The following table presents calculated values of the formation energy, minimum direct gap and effective hole mass for 7 crystals of space group R32. The calculations were performed in CP2K with PBEsol.

| crystal | formation energy (eV/atom) | minimum direct gap (eV) | hole mass (mₑ) |
|---|---|---|---|
| KLiNb2O6 | -2.534 | 1.89 | 1.983 |
| LaAl2BiO6 | -2.692 | 2.57 | 1.572 |
| KLiTa2O6 | -2.786 | 2.55 | 1.969 |
| LaSc2BiO6 | -2.929 | 1.70 | 2.481 |
| SrSc2ZrO6 | -3.338 | 3.17 | 0.839 |
| LaYAl2O6 | -3.351 | 4.63 | 0.971 |
| SrSc2HfO6 | -3.357 | 2.94 | 0.808 |

The largest effective hole mass in the table belongs to LaSc2BiO6, at 2.481 mₑ, while the smallest is that of SrSc2HfO6, at 0.808 mₑ. As a general tendency, rather than a rule, the crystals with a larger minimum direct gap are those with a smaller effective hole mass. LaYAl2O6 departs from this tendency: its minimum direct gap is larger than that of SrSc2HfO6 (4.63 eV against 2.94 eV), yet its effective hole mass is larger (0.971 mₑ against 0.808 mₑ).